For 13 crystals that contain selenium, we calculated the density, mean nearest-neighbour distance, Young's modulus and bulk modulus with PET-MAD-S 1.6+D3(BJ), using UPET. The results are collected in the following table.

| crystal | structure | density (g/cm³) | mean nearest-neighbour distance (Å) | Young's modulus (GPa) | bulk modulus (GPa) |
|---|---|---|---|---|---|
| Bi4Te3Se3 | R-3m | 7.6 | 2.994 | 45.0 | 33 |
| Bi3SbTe3Se3 | R3m | 7.3 | 2.975 | 45.5 | 33 |
| Ca2SeS | P4/mmm | 3.3 | 2.893 | 95.6 | 56 |
| Bi3SbTe3Se2S | Cm | 7.1 | 2.884 | 33.5 | 32 |
| Hg2TeSe | R3m | 7.9 | 2.709 | 32.1 | 44 |
| ZrSn3Se7S | Cm | 5.6 | 2.661 | 48.0 | 35 |
| In6Te2SeS3 | Cm | 5.2 | 2.624 | 37.8 | 29 |
| Hf2Se3S | P3m1 | 7.1 | 2.623 | 53.9 | 35 |
| Hg5Se2S3 | R3m | 7.7 | 2.586 | 34.1 | 53 |
| ZrHf3Se3S5 | Pm | 6.0 | 2.574 | 56.8 | 35 |
| Ge2SnSe3S3 | P31m | 4.9 | 2.499 | 50.5 | 42 |
| AlGaSe3 | Cm | 5.0 | 2.422 | 70.2 | 59 |
| SiSe2 | I-42d | 4.1 | 2.285 | 47.4 | 29 |

Crystals with a higher Young's modulus mostly have a lower density. ZrHf3Se3S5 and SiSe2 go against this tendency. With a Young's modulus of 56.8 GPa, ZrHf3Se3S5 is above SiSe2 (47.4 GPa), while the density of ZrHf3Se3S5, 6.0 g/cm³, is higher than that of SiSe2, 4.1 g/cm³. Hf2Se3S and In6Te2SeS3 form a further exception: Hf2Se3S has the higher Young's modulus of the two (53.9 GPa against 37.8 GPa), but its density is higher than that of In6Te2SeS3 (7.1 g/cm³ against 5.2 g/cm³).